Formation energy, volume per atom and density for crystals of space group Immm that contain oxygen, as calculated

For 8 crystals of space group Immm that contain oxygen, the table gives the formation energy, volume per atom and density. These are calculated values, obtained with SevenNet-0+D3(BJ) in SevenNet.

```
crystal,formation energy (eV/atom),volume per atom (Å³),density (g/cm³)
HfTi2SiO8,-3.081,10.30,5.78
Mg3Zn2O5,-2.285,9.58,4.92
Mg2ZnO3,-2.385,9.50,4.72
HfSiSn2O8,-2.405,11.28,7.02
HfSiGe2O8,-2.383,9.93,6.69
Zr2HfSiO8,-3.180,11.62,6.16
SiGeO4,-2.240,8.70,5.24
Hf2TiSnO8,-3.010,12.03,7.50
```

Of all the crystals in the table, Hf2TiSnO8 has the highest density, 7.50 g/cm³, and Mg2ZnO3 the lowest, 4.72 g/cm³. Crystals with a larger volume per atom mostly have a higher density as well. HfTi2SiO8 and HfSiGe2O8 go against the tendency. Although the volume per atom of HfTi2SiO8 is larger (10.30 Å³ versus 9.93 Å³), its density is lower than that of HfSiGe2O8 (5.78 g/cm³ versus 6.69 g/cm³). Dividing the mean atomic mass (in u) by the volume per atom (in Å³) and multiplying by 1.6605 gives the density in g/cm³. Of the crystals in the table, 5 contain hafnium. Their mean density is 6.63 g/cm³, while that of the others is 4.96 g/cm³.